For 10 crystals that contain vanadium, the Debye temperature, bulk modulus and elastic constant C33 were obtained from PET-OMAD-S calculations in UPET 0.3.1 and are collected in the following table.

| crystal | elastic Debye temperature (K) | bulk modulus (GPa) | C33 (GPa) |
|---|---|---|---|
| V2Pd (P4/nmm) | 344.19 | 187.9 | 233.70 |
| Hf2VCN2 (P3m1) | 552.01 | 249.4 | 412.93 |
| VCu3S4 (I-42m) | 271.60 | 94.0 | 110.90 |
| V2Sn (I4/mmm) | 391.97 | 150.6 | 252.30 |
| TiTaVC2 (R3m) | 533.59 | 207.0 | 372.02 |
| Ti3V3GaGe (R3) | 384.39 | 137.5 | 188.87 |
| YVS4 (I4_1/amd) | 275.55 | 57.5 | 119.56 |
| BiVO4 (P4/nbm) | 368.79 | 127.8 | 210.28 |
| Zr3Hf2VN6 (P3m1) | 556.30 | 248.3 | 471.15 |
| VMo3N4 (P-6m2) | 673.73 | 331.2 | 639.64 |

The highest Debye temperature in the table is found for VMo3N4 (673.73 K), and the lowest for VCu3S4 (271.60 K). A tendency for the Debye temperature to be higher in crystals whose elastic constant C33 is higher can be seen in the table.

This tendency does not hold for V2Pd and Ti3V3GaGe. Although V2Pd has the higher elastic constant C33 of the two (233.70 GPa against 188.87 GPa), its Debye temperature, 344.19 K, is lower than that of Ti3V3GaGe, 384.39 K. The 3 crystals that contain nitrogen have a mean Debye temperature of 594.01 K, compared with 367.15 K for the others.

These calculations do not reveal whether each of the crystals can be produced. Several of them have so far been described only on paper.